Computed surface energy and mean nearest-neighbour distance across films with (11-20) faces that contain oxygen

The table below lists the calculated surface energy and mean nearest-neighbour distance of 7 films with (11-20) faces that contain oxygen. All values were obtained with MACE-MPA-0 in MACE.

| crystal | crystal structure | film | surface energy (J/m²) | mean nearest-neighbour distance (Å) |
|---|---|---|---|---|
| LuAlO3(11-20) | R3c | 5.2 Å | 1.201 | 1.92 |
| MgZnO2(11-20) | P3m1 | 6.6 Å | 1.130 | 1.93 |
| LiTaO3(11-20) | R3c | 5.2 Å | 0.946 | 1.88 |
| LiNbO3(11-20) | R3c | 10.4 Å | 0.940 | 1.91 |
| In2CO(11-20) | R3m | 5.5 Å | 0.906 | 2.13 |
| MgZnCd2O4(11-20) | P3m1 | 6.8 Å | 0.727 | 2.03 |
| Cs2O(11-20) | R-3m | 6.4 Å | 0.185 | 2.66 |

At the upper end of the mean nearest-neighbour distance column stands Cs2O(11-20) with 2.66 Å. At the lower end stands LiTaO3(11-20) with 1.88 Å. When the crystals are compared pairwise, the one with the higher surface energy mostly has the smaller mean nearest-neighbour distance. Against this trend, LuAlO3(11-20) has a higher surface energy than LiTaO3(11-20) (1.201 J/m² versus 0.946 J/m²), and still the mean nearest-neighbour distance of LuAlO3(11-20) is larger: 1.92 Å against 1.88 Å.